For 8 crystals that contain nickel, the elastic constant C44, volume per atom and shear modulus listed here come from calculations with vdW-DF-C09, carried out in SIESTA 5.4.2. The mean atomic mass listed in the table is not a result of the calculations. It follows directly from the chemical formula.

| crystal | structure | mean atomic mass (u) | C44 (GPa) | volume per atom (Å³) | shear modulus (GPa) |
|---|---|---|---|---|---|
| Ni3Si | Cu3Au type | 51 | 142.7 | 10.441 | 110 |
| Ni3Pt | Cu3Au type | 93 | 154.0 | 11.725 | 105 |
| FeNi3 | Cu3Au type | 58 | 142.2 | 10.646 | 100 |
| Ni2CN | P4/mmm | 36 | 66.1 | 8.287 | 77 |
| NiH2O2 | P-3m1 | 19 | 51.8 | 7.197 | 50 |
| NiRuBi2 | P-3m1 | 144 | 66.2 | 20.194 | 43 |
| ZnNiBi2 | P-3m1 | 136 | 39.9 | 21.546 | 34 |
| NiAuBi2 | P-3m1 | 168 | 38.3 | 22.433 | 27 |

NiAuBi2 has the lowest elastic constant C44 in the table (38.3 GPa), and Ni3Pt the highest (154.0 GPa). Broadly speaking, a higher shear modulus goes hand in hand with a higher elastic constant C44 in this table. The comparison between Ni3Si and Ni3Pt breaks the pattern. The shear modulus is 110 GPa for Ni3Si and 105 GPa for Ni3Pt, but the elastic constant C44 of Ni3Si, 142.7 GPa, is lower than the 154.0 GPa found for Ni3Pt.